## Results for crystals with the wurtzite structure: mean nearest-neighbour distance and lattice parameter c

Each row gives the calculated mean nearest-neighbour distance and lattice parameter c for one of 11 crystals with the wurtzite structure. The calculations used rVV10, run in Quantum ESPRESSO 7.5.

| crystal | mean nearest-neighbour distance (Å) | c (Å) |
|---|---|---|
| HgSe | 2.72 | 7.284 |
| GaSb | 2.69 | 7.238 |
| CdSe | 2.68 | 7.162 |
| GaAs | 2.49 | 6.694 |
| ZnSe | 2.49 | 6.683 |
| WN | 2.02 | 6.526 |
| GaP | 2.39 | 6.417 |
| MoN | 1.99 | 6.270 |
| InN | 2.20 | 5.834 |
| GaN | 1.98 | 5.275 |
| SiC | 1.91 | 5.111 |

The largest mean nearest-neighbour distance in the table belongs to HgSe (2.72 Å), the smallest to SiC (1.91 Å). A larger mean nearest-neighbour distance generally goes with a larger lattice parameter c. GaP and WN depart from this. GaP has the larger mean nearest-neighbour distance (2.39 Å against 2.02 Å), yet its lattice parameter c is smaller (6.417 Å against 6.526 Å). In the series GaN 1.98 Å, GaP 2.39 Å, GaAs 2.49 Å, GaSb 2.69 Å, only one element changes, moving down its group, and the mean nearest-neighbour distance increases each time.